Results for crystals of space group P3m1: densities of states near the Fermi level

For 18 crystals of space group P3m1, the densities of states near the Fermi level were calculated with r2SCAN+rVV10 using VASP, and the results are given below. The geometries are those obtained from an earlier relaxation with PBEsol. Unlike the other columns, the mean atomic mass is determined by the composition alone and does not come from the calculations.

| crystal | DOS within 0.2 eV of the Fermi level (states/eV per atom) | mean atomic mass (u) |
|---|---|---|
| Ti2NiCN2 | 0.5 | 32 |
| CoRu | 1.2 | 80 |
| GaInAsN | 0.1 | 68 |
| GePbC | 0.3 | 97 |
| Co5Ni4Pd | 0.9 | 64 |
| Si5C3 | 0.2 | 22 |
| GaInSbP | 0.1 | 84 |
| Co3NiSiPb | 0.7 | 78 |
| Co5Ni4Pt | 0.9 | 72 |
| Co5Ni4Ag | 0.9 | 64 |
| In2SbP | 0.0 | 96 |
| CoNiPt | 1.0 | 104 |
| MnMoAsP | 0.5 | 64 |
| SiGeSn2 | 0.1 | 85 |
| NiTeSe | 0.4 | 88 |
| AlAs2P2N | 0.4 | 42 |
| Nb2CN | 0.6 | 53 |
| CoRh | 1.2 | 81 |

The mean atomic mass and the density of states near the Fermi level appear to be unrelated for the crystals listed here. A mean density of states near the Fermi level of 1.0 states/eV per atom is obtained for the 7 crystals that contain cobalt, compared with 0.3 states/eV per atom for the others.